Single layers: calculated effective electron mass, band gap and electron affinity

For 7 single layers, the table reports effective electron mass, band gap and electron affinity as obtained from calculations with PBE+D3(BJ). These calculations were carried out in the unnamed code.

| crystal | electron mass (mₑ) | band gap (eV) | electron affinity (eV) |
|---|---|---|---|
| SrIF | 0.4 | 4.612 | 2.110 |
| MgCdCl4 | 0.5 | 4.226 | 3.696 |
| As2Te3 | 0.1 | 0.666 | 4.056 |
| Sb2Te3 | 0.1 | 0.761 | 4.132 |
| GaTeCl | 0.3 | 2.306 | 4.198 |
| Bi2Te3 | 0.1 | 1.067 | 4.300 |
| Nb2O5 | 0.7 | 2.871 | 6.404 |

In most cases, a larger band gap goes with a larger effective electron mass. A counterexample is found in SrIF and Nb2O5. With 4.612 eV against 2.871 eV, SrIF has the larger band gap. With 0.4 mₑ against 0.7 mₑ, its effective electron mass is still smaller than that of Nb2O5.